**Crystals of four elements: density of states near the Fermi level and maximum atomic spin moment**

This table gives calculated density of states near the Fermi level and maximum atomic spin moment of 9 crystals of four elements. The calculations were done with WC in Quantum ESPRESSO 7.5. All structures were taken from an earlier relaxation with PBEsol. The mean atomic mass is not a calculated result. It follows from the chemical formula.

| crystal | structure | mean atomic mass (u) | DOS within 0.2 eV of the Fermi level (states/eV per atom) | max. spin moment of an atom (μB) |
|---|---|---|---|---|
| MnFeCoNi5 | Pmm2 | 57.90 | 0.774 | 3.01 |
| HfCoNiSi2 | I-4m2 | 70.46 | 0.747 | 0.00 |
| SrCaRu2O6 | I-42m | 42.58 | 0.574 | 0.83 |
| Ca3VAs2C | P-6m2 | 47.58 | 0.573 | 1.55 |
| InFe2Co4Si | R-3m | 61.29 | 0.552 | 2.79 |
| CoPbSeO | Cmcm | 90.28 | 0.528 | 2.10 |
| Fe2RuBiO6 | R3 | 51.77 | 0.513 | 3.43 |
| MnAlBi2O6 | R3 | 59.59 | 0.296 | 3.20 |
| SrMnAuAs2 | I-4m2 | 97.87 | 0.261 | 3.65 |

Most crystals with a larger maximum atomic spin moment have a lower density of states near the Fermi level, with some exceptions. MnFeCoNi5 and Ca3VAs2C go against this. MnFeCoNi5 has the larger maximum atomic spin moment (3.01 μB against 1.55 μB), yet its density of states near the Fermi level, 0.774 states/eV per atom, is higher than that of Ca3VAs2C, 0.573 states/eV per atom. SrMnAuAs2 and HfCoNiSi2 mark the two ends of the range in maximum atomic spin moment, with 3.65 μB and 0.00 μB.